The table below lists the maximum atomic spin moment and density of states near the Fermi level of 10 films with (11-20) faces. All values were calculated with r2SCAN in VASP 6.6.1. The crystal structures used here were relaxed beforehand with PBEsol.

| crystal | crystal structure | film | max. spin moment of an atom (μB) | DOS within 0.2 eV of the Fermi level (states/eV per atom) |
|---|---|---|---|---|
| CoNiRu(11-20) | P3m1 | 5.1 Å | 2.04 | 1.21 |
| CoRu(11-20) | R-3m | 5.2 Å | 1.89 | 1.17 |
| MnCo(11-20) | WC type | 4.9 Å | 3.77 | 0.90 |
| NiPt(11-20) | WC type | 5.4 Å | 1.06 | 0.89 |
| CoNiCu(11-20) | P3m1 | 4.9 Å | 2.02 | 0.84 |
| NiCu(11-20) | – | 7 Å, Cu at the surface | 0.69 | 0.75 |
| FeNi(11-20) | WC type | 8.6 Å | 3.13 | 0.69 |
| NiCu3(11-20) | R-3m | 5.0 Å | 0.67 | 0.50 |
| SrMn2P2(11-20) | P-3m1 | 5.7 Å | 3.12 | 0.49 |
| Cr2SbTe(11-20) | P-6m2 | 8.0 Å | 3.75 | 0.37 |

Looking at the density of states near the Fermi level column, CoNiRu(11-20) comes out on top with 1.21 states/eV per atom and Cr2SbTe(11-20) at the bottom with 0.37 states/eV per atom. The values in the table do not show any clear tendency linking the density of states near the Fermi level with the maximum atomic spin moment. A similar density of states near the Fermi level does not mean a similar maximum atomic spin moment here. The density of states near the Fermi level is 0.90 states/eV per atom for MnCo(11-20) and 0.89 states/eV per atom for NiPt(11-20), while the maximum atomic spin moment is 3.77 μB and 1.06 μB.